## Table of formation energy and effective electron mass for crystals that contain mercury

The table covers 7 crystals that contain mercury. For each one it lists the formation energy and effective electron mass, as calculated in the unnamed plane-wave code with r2SCAN.

| crystal | structure | formation energy (eV/atom) | electron mass (mₑ) |
|---|---|---|---|
| Ca2MgHg3O6 | C2/m | -1.8282 | 0.55 |
| MgCd3HgSe5 | Cm | -0.7969 | 0.10 |
| Cd4HgTe4Se | Imm2 | -0.5106 | 0.06 |
| Cd3HgTeS3 | Cm | -0.6025 | 0.10 |
| HgPb2Cl6 | I4/mmm | -1.0060 | 0.43 |
| Li2HgSiSe4 | Aem2 | -0.8355 | 0.28 |
| Mg2ZnHgTe2S2 | Fmm2 | -0.8794 | 0.17 |

If we sort the table by effective electron mass, Ca2MgHg3O6 comes out on top with 0.55 mₑ and Cd4HgTe4Se at the bottom with 0.06 mₑ. Compare effective electron mass and formation energy and you find that the larger the effective electron mass, the lower the formation energy, in most but not all cases. Li2HgSiSe4 and Mg2ZnHgTe2S2 run against this: Li2HgSiSe4 has the larger effective electron mass (0.28 mₑ against 0.17 mₑ), yet its formation energy is higher (-0.8355 eV/atom against -0.8794 eV/atom). Averaged over the 3 crystals that contain cadmium, the effective electron mass is 0.09 mₑ, compared with 0.36 mₑ for the remaining ones.